Take 8 crystals of space group P-4m2. Their lattice parameter a and minimum optical phonon frequency, as listed below, were obtained from RPBE calculations in SIESTA.

```
crystal,a (Å),min. optical phonon at Γ (cm⁻¹)
Al2PN,3.522,207.8
TaSiC2,3.254,193.7
Al2AsP,4.009,124.2
AlInP2,4.080,105.5
GaAlSb2,4.463,62.5
Ge2SnPb,4.555,40.5
ZrGe2Sn,4.458,36.3
Hg4TeS3,4.371,24.3
```

Al2PN has the highest minimum optical phonon frequency here, 207.8 cm⁻¹. Hg4TeS3 has the lowest, 24.3 cm⁻¹. Now compare the lattice parameter a with the minimum optical phonon frequency. Crystals whose lattice parameter a is larger mostly have a lower minimum optical phonon frequency. This is a tendency, not a strict rule. GaAlSb2 and Hg4TeS3 break the pattern. The lattice parameter a of GaAlSb2 is larger: 4.463 Å against 4.371 Å. But its minimum optical phonon frequency is higher: 62.5 cm⁻¹ against 24.3 cm⁻¹.